Listed below are 18 point defects in crystals that contain tin together with their maximum shift of a host atom and outward shift of the neighbours, as calculated in SevenNet at the SevenNet-0 level.

```
crystal        crystal structure                                                       defect  max. shift of a host atom (Å)  mean outward shift of neighbours (Å)
Si14GeSn                      Cm                 Si vacancy (site 10 of 10), cell of 31 atoms                           0.69                                -0.241
Hf4Si2GeSnO16              P-4m2                    O vacancy (site 3 of 4), cell of 23 atoms                           0.55                                -0.479
MgSn2Se2S                  P-3m1                                 Mg vacancy, cell of 23 atoms                           0.34                                 0.134
SnBiSbTe4                      –                          Sn vacancy, sheet, cell of 27 atoms                           0.32                                -0.048
SrSnO3                      Imma                                 Sr vacancy, cell of 29 atoms                           0.31                                 0.250
Si3Ge2SnN8                    Pm            Si-on-Ge antisite (site 1 of 2), cell of 28 atoms                           0.30                                -0.094
K2SnO3                      Pnma                                  K vacancy, cell of 23 atoms                           0.27                                 0.132
GeSnO4                      P2/c                                 Sn vacancy, cell of 23 atoms                           0.24                                 0.089
SiSn                        Imm2            Si-on-Sn antisite (site 3 of 3), cell of 30 atoms                           0.22                                -0.205
ZnCdSn2O6                     R3                                 Zn vacancy, cell of 39 atoms                           0.17                                 0.125
Ag12Sn3Sb                   Pmm2            Sn-on-Ag antisite (site 5 of 8), cell of 32 atoms                           0.16                                 0.074
Si2Ge3Sn                    Imm2  Sn-on-Ge antisite (next to 2 Si and 2 Sn), cell of 30 atoms                           0.15                                 0.138
Ge3Sn                     P6_3mc                          Ge-on-Sn antisite, cell of 32 atoms                           0.15                                -0.124
Hf2GeSnO8                   Cmmm                          Ge-on-Hf antisite, cell of 24 atoms                           0.14                                -0.102
Li2ZnPd4Sn                  R-3m                          Pd-on-Zn antisite, cell of 32 atoms                           0.12                                 0.096
SnPb4Se5                    R-3m            Sn-on-Se antisite (site 2 of 3), cell of 30 atoms                           0.07                                 0.034
Cs2SnI6                    Fm-3m                                 Cs vacancy, cell of 35 atoms                           0.06                                 0.052
GeSn3O8                     Pmmm                   Sn vacancy (site 3 of 3), cell of 23 atoms                           0.05                                 0.021
```

The outward shift of the neighbours and the maximum shift of a host atom show no obvious connection across these crystals. The 5 crystals that contain silicon have a mean outward shift of the neighbours of -0.176 Å, the others a mean of 0.056 Å.